This table lists elastic constant C11, elastic constant C33 and elastic constant C44 for 11 crystals of space group P4/nmm, all calculated with SevenNet-0 in SevenNet 0.13.0.

```
crystal,C11 (GPa),C33 (GPa),C44 (GPa)
SrAgSCl,55.28,57.6,4.05
ThSbTe,81.48,98.4,23.20
LaSnO,85.72,79.6,4.77
LaCrPO,102.60,96.2,40.86
LaHS,138.96,101.5,35.61
MnAlSi,160.39,294.1,8.33
CoPdGe,174.95,305.0,24.56
ThCo2Ge2,176.54,167.8,32.91
TaPd,218.57,266.4,32.23
TaNbN,318.52,136.5,46.68
CoNiPt,347.52,264.9,94.33
```

There's a general trend here: the higher the elastic constant C11, the higher the elastic constant C33, more or less. One exception is TaNbN against MnAlSi: TaNbN has the higher elastic constant C11 (318.52 GPa versus 160.39 GPa), but its elastic constant C33 is lower, 136.5 GPa versus 294.1 GPa. There's a further exception with CoPdGe and CoNiPt. The elastic constant C11 of CoNiPt (347.52 GPa) is higher than that of CoPdGe (174.95 GPa), and yet the elastic constant C33 of CoNiPt, 264.9 GPa, is lower than that of CoPdGe, 305.0 GPa.